Data for crystals that contain potassium: density and volume per atom

This table contains calculated density and volume per atom for 14 crystals that contain potassium. Method: PBE. Code: the unnamed code. Mean atomic mass: computed from the formula, independent of the calculations.

| crystal | mean atomic mass (u) | density (g/cm³) | volume per atom (Å³) |
|---|---|---|---|
| KHfAs (P4/mmm) | 97.5 | 4.40 | 36.8 |
| KNb (zinc blende) | 66.0 | 3.52 | 31.1 |
| KAl (R-3m) | 33.0 | 1.75 | 31.4 |
| K2SiB2 (Immm) | 25.6 | 1.46 | 29.0 |
| KI (Cmcm) | 83.0 | 2.97 | 46.4 |
| KBr (NiAs type) | 59.5 | 2.61 | 37.8 |
| KW3 (P6_3/mmc) | 147.7 | 7.73 | 31.7 |
| KAlPb3 (P6_3/mmc) | 137.5 | 6.97 | 32.8 |
| KC (Cmmm) | 25.6 | 1.93 | 22.0 |
| KAs3 (Cu3Au type) | 66.0 | 4.94 | 22.2 |
| KAl3 (Cu3Au type) | 30.0 | 2.16 | 23.1 |
| KMgF3 (P6_3/mmc) | 24.1 | 2.53 | 15.8 |
| KTi (CsCl type) | 43.5 | 2.26 | 32.0 |
| KZn2 (R-3m) | 56.6 | 2.90 | 32.4 |

KI has the largest volume per atom in the table, 46.4 Å³. The smallest is that of KMgF3, 15.8 Å³. A higher mean atomic mass mostly goes with a larger volume per atom in these crystals. An exception is KW3: its mean atomic mass is higher than that of KBr (147.7 u against 59.5 u), yet its volume per atom is smaller (31.7 Å³ against 37.8 Å³). The tendency also fails for KAs3 relative to KAl. With a higher mean atomic mass (66.0 u against 33.0 u), KAs3 has a volume per atom of 22.2 Å³, which is smaller than the 31.4 Å³ of KAl.

The volumes obtained with PBE usually exceed measured volumes slightly, which makes the densities slightly too low.